Minimum direct gap, effective electron mass and effective hole mass results for crystals that contain lanthanum

The table below lists the minimum direct gap, effective electron mass and effective hole mass of 9 crystals that contain lanthanum, calculated with SCAN in VASP. Before these calculations, all structures were relaxed with PBEsol.

```
crystal	structure	minimum direct gap (eV)	electron mass (mₑ)	hole mass (mₑ)
CsLaAu4O8	I-4	2.0	1.5	4.1
La4Zr3O12	R-3	4.5	1.9	1.2
LaScCdO4	I4mm	2.1	0.7	1.2
La2PbS4	I-42d	2.6	0.5	0.9
La3YSc4O12	Im-3m	3.1	0.6	0.7
RbLaHf2S6	P4/mmm	1.1	0.3	0.7
LaNbPb2O6	Fm-3m	1.9	0.3	0.6
LaYSe3	P3m1	2.1	0.6	0.3
LaYTe3	P3m1	1.3	0.4	0.3
```

In most cases, the crystals with the larger minimum direct gap also showed the larger effective electron mass. La2PbS4 and CsLaAu4O8 went against this trend. La2PbS4 had the larger minimum direct gap of the two (2.6 eV against 2.0 eV), yet its effective electron mass was smaller: 0.5 mₑ against 1.5 mₑ.